# Calculated longitudinal speed of sound and Debye temperature for crystals of space group Pm

This table collects calculated longitudinal speed of sound and Debye temperature for 13 crystals of space group Pm. The method throughout is MACE-MPA-0, and the program is MACE.

| crystal | longitudinal speed of sound (km/s) | elastic Debye temperature (K) |
|---|---|---|
| ZrSi2SnO8 | 8.3 | 702.32 |
| Ga3InSb3P | 4.0 | 233.12 |
| Ni2PtRuGe4 | 4.6 | 310.07 |
| CoPtSi | 4.9 | 322.04 |
| AlGa2BP3N | 5.8 | 428.82 |
| Mg3Zn4CdS8 | 5.2 | 313.97 |
| Fe6Ni2As3P | 4.9 | 333.78 |
| HfTa3Si3Ge | 5.1 | 364.29 |
| HfTiNb4Mn2P4 | 5.9 | 426.76 |
| MgZnCd2S3O | 4.2 | 243.69 |
| Al2Ni2Cu3Pt3 | 4.6 | 321.04 |
| Be2Al3GaO8 | 8.6 | 665.26 |
| Zn2CdCoO4 | 5.2 | 329.86 |

Of the crystals listed, Be2Al3GaO8 has the highest longitudinal speed of sound, at 8.6 km/s, and Ga3InSb3P has the lowest longitudinal speed of sound, at 4.0 km/s. As a rule, crystals with a higher longitudinal speed of sound also have a higher Debye temperature, though the tendency is not strict.

Compare Mg3Zn4CdS8 with Fe6Ni2As3P: the longitudinal speed of sound of Mg3Zn4CdS8 is higher (5.2 km/s against 4.9 km/s), while its Debye temperature is lower (313.97 K against 333.78 K). This runs against the tendency. Averaged over the 4 crystals that contain oxygen, the longitudinal speed of sound is 6.6 km/s, compared with 5.0 km/s for the rest.